### Poisson's ratio and estimated Vickers hardness in crystals of space group R3m

Calculated with PET-MAD-S 1.6 in UPET 0.3.1: Poisson's ratio and estimated Vickers hardness of 18 crystals of space group R3m. Unlike the other columns, the mean atomic mass needs no calculation. The formula fixes it.

| crystal | Poisson's ratio | mean atomic mass (u) | estimated Vickers hardness (GPa) |
|---|---|---|---|
| InBAsP | 0.2849 | 57.9 | 5.68 |
| Al5Sb3P2 | 0.2713 | 56.2 | 4.87 |
| InAlSb2 | 0.2905 | 96.3 | 3.40 |
| Ga5As2P3 | 0.2375 | 59.1 | 6.89 |
| Al4Sb3As | 0.2679 | 68.5 | 4.51 |
| Si2GeSn2 | 0.2835 | 73.2 | 4.51 |
| Ga2SbAs | 0.2461 | 84.0 | 5.19 |
| In5Sb3P2 | 0.3040 | 100.1 | 3.36 |
| In5As3P2 | 0.3086 | 86.1 | 3.93 |
| B2PN | 0.2087 | 16.7 | 24.46 |
| AlInB2As4 | 0.2623 | 57.9 | 7.04 |
| AlInSbAs | 0.2939 | 84.6 | 3.77 |
| Al3In4P7 | 0.2807 | 54.1 | 5.49 |
| In2SbAs | 0.3070 | 106.6 | 3.24 |
| Al2SbAs | 0.2663 | 62.7 | 4.82 |
| Ga3In2SbAs4 | 0.2690 | 86.0 | 4.56 |
| GaIn4Sb2P3 | 0.2955 | 86.5 | 3.84 |
| In4As2PN | 0.3193 | 81.8 | 4.30 |

Mostly, the mean atomic mass is lower in crystals whose estimated Vickers hardness is higher. Against the trend, Ga5As2P3 has a higher estimated Vickers hardness than Al5Sb3P2, 6.89 GPa against 4.87 GPa, and a mean atomic mass that is higher, 59.1 u against 56.2 u. Only one element changes in the series Al2SbAs 4.82 GPa, Ga2SbAs 5.19 GPa, In2SbAs 3.24 GPa. The estimated Vickers hardness does not move in one direction down the group.